**Calculated values: electron affinity, ionisation energy and minimum direct gap of films with (110) faces**

This table gives calculated electron affinity, ionisation energy and minimum direct gap for 10 films with (110) faces. The calculations used PBEsol and were run in GPAW.

```
crystal,crystal structure,film,electron affinity (eV),ionisation energy (eV),minimum direct gap (eV)
Na4H3F(110),P4/mmm,7.1 Å,0.8,4.2,3.5
LiH(110),rock salt,5.6 Å,1.2,4.4,3.1
Ba2PtH6(110),Cmce,5.4 Å,1.7,3.7,2.0
Cs5I2Cl3(110),–,"14 Å, I at the surface",1.7,5.0,3.3
BaS(110),rock salt,6.7 Å,2.4,3.5,1.1
Si(110),diamond,"7.7 Å, H-capped",3.6,4.7,1.1
BN(110),zinc blende,10.2 Å,4.3,6.7,3.0
In5Sb3P2(110),–,"12 Å, P at the surface",4.4,4.8,0.3
CdSe(110),zinc blende,10.8 Å,4.4,5.7,1.2
BP(110),zinc blende,8.0 Å,5.2,5.7,1.1
```

Across the table, the minimum direct gap is usually smaller where the electron affinity is larger. The tendency does not hold for BN(110) and BaS(110): BN(110) has the larger electron affinity of the two, 4.3 eV against 2.4 eV, but its minimum direct gap, 3.0 eV, is larger than that of BaS(110), 1.1 eV.